The values below are density of states near the Fermi level, outward shift of the neighbours and maximum shift of a host atom of 8 point defects in crystals that contain tungsten, computed with r2SCAN as implemented in the unnamed plane-wave code.

| crystal | crystal structure | defect | DOS within 0.4 eV of the Fermi level (states/eV per atom) | mean outward shift of neighbours (Å) | max. shift of a host atom (Å) |
|---|---|---|---|---|---|
| NbWMo | P3m1 | Mo vacancy, cell of 26 atoms | 0.6 | 0.0 | 0.17 |
| W4Mo3 | I4/mmm | W vacancy (next to 4 Mo and 4 W), cell of 34 atoms | 0.5 | 0.0 | 0.03 |
| WMoN2 | P3m1 | Mo vacancy, cell of 35 atoms | 0.5 | 0.1 | 0.30 |
| Ti3Al8W | Amm2 | W-on-Ti antisite (site 1 of 3), cell of 36 atoms | 0.5 | 0.0 | 0.02 |
| NbWTe4 | – | Te vacancy (next to 1 Nb and 2 W), sheet, cell of 35 atoms | 0.4 | -0.3 | 0.49 |
| W3Mo5N8 | Cm | W-on-Mo antisite (site 3 of 3), cell of 32 atoms | 0.3 | 0.0 | 0.02 |
| Ti4Al2WC3 | R3m | Al-on-W antisite, cell of 40 atoms | 0.3 | 0.0 | 0.04 |
| Ti2NbWO8 | Cm | W-on-Ti antisite (site 1 of 2), cell of 36 atoms | 0.2 | 0.0 | 0.15 |

The density of states near the Fermi level ranges from 0.2 states/eV per atom for the W-on-Ti antisite in Ti2NbWO8 to 0.6 states/eV per atom for the Mo vacancy in NbWMo. No clear tendency links the outward shift of the neighbours of these crystals to their density of states near the Fermi level. Averaged over the 3 crystals that contain titanium, the density of states near the Fermi level is 0.3 states/eV per atom, compared with 0.5 states/eV per atom for the rest.